Using GPAW at the r2SCAN level, we calculated the density of states near the Fermi level and formation energy of 13 crystals of space group I4/mmm. The results are tabulated below.

| crystal | DOS within 0.2 eV of the Fermi level (states/eV per atom) | formation energy (eV/atom) |
|---|---|---|
| BaCaPd4As4 | 0.295 | -0.7733 |
| Sn5Te4 | 0.377 | 0.0017 |
| WMo2 | 0.531 | -0.0016 |
| LaNi2B2C | 0.361 | -0.4886 |
| LaNi2Sn2 | 0.760 | -0.5317 |
| AlCu3Pt4 | 0.362 | -0.4721 |
| Ag5Hg4 | 0.273 | 0.0343 |
| LaNi2As2 | 0.459 | -0.8933 |
| In3Sb2P | 0.550 | -0.0205 |
| Cd4Ag5 | 0.269 | -0.0524 |
| CaSi2 | 0.358 | 0.0657 |
| InCu2 | 0.213 | 0.0115 |
| CoGe2 | 0.511 | 0.3595 |

Sorting by formation energy does not bring the density of states near the Fermi level into any recognisable order. The highest formation energy in the table belongs to CoGe2, at 0.3595 eV/atom, and the lowest to LaNi2As2, at -0.8933 eV/atom.